We report the mean nearest-neighbour distance, shear modulus and transverse speed of sound of 12 crystals of space group Pmm2. Every value results from a calculation with PET-OMat-S in UPET.

<table>
<tr><th>crystal</th><th>mean nearest-neighbour distance (Å)</th><th>shear modulus (GPa)</th><th>transverse speed of sound (km/s)</th></tr>
<tr><td>TiTa2NbN4</td><td>2.2119</td><td>211.4</td><td>4.420</td></tr>
<tr><td>TiNbSi2</td><td>2.6082</td><td>60.8</td><td>3.391</td></tr>
<tr><td>Mn2CoNi</td><td>2.4397</td><td>97.0</td><td>3.299</td></tr>
<tr><td>ZrWMo2Si4</td><td>2.5297</td><td>63.5</td><td>2.897</td></tr>
<tr><td>CoNi2Cu2Rh</td><td>2.4893</td><td>71.9</td><td>2.745</td></tr>
<tr><td>Ni3Cu3Si2</td><td>2.4789</td><td>53.3</td><td>2.615</td></tr>
<tr><td>Co4NiCu5Pt2</td><td>2.5118</td><td>61.1</td><td>2.318</td></tr>
<tr><td>ScZr2V</td><td>3.0118</td><td>20.6</td><td>1.944</td></tr>
<tr><td>Cu5PdSn2</td><td>2.6603</td><td>33.6</td><td>1.903</td></tr>
<tr><td>Mg2Cd2Te2SeS</td><td>2.6367</td><td>14.4</td><td>1.822</td></tr>
<tr><td>LuHfNbAl</td><td>3.0129</td><td>22.6</td><td>1.557</td></tr>
<tr><td>InAg6Sn</td><td>2.9320</td><td>15.1</td><td>1.276</td></tr>
</table>

Of all entries, LuHfNbAl shows the largest mean nearest-neighbour distance, at 3.0129 Å, while TiTa2NbN4 shows the smallest mean nearest-neighbour distance, at 2.2119 Å. The mean nearest-neighbour distance and the shear modulus run in opposite directions: where the mean nearest-neighbour distance is larger, the shear modulus is usually lower. ZrWMo2Si4 and Ni3Cu3Si2 illustrate a departure: the mean nearest-neighbour distance is 2.5297 Å for ZrWMo2Si4 and 2.4789 Å for Ni3Cu3Si2, but the shear modulus of ZrWMo2Si4 (63.5 GPa) is higher than that of Ni3Cu3Si2 (53.3 GPa). Another exception involves Mg2Cd2Te2SeS and LuHfNbAl. Here LuHfNbAl shows the larger mean nearest-neighbour distance, 3.0129 Å against 2.6367 Å, and nevertheless a higher shear modulus, 22.6 GPa against 14.4 GPa for Mg2Cd2Te2SeS.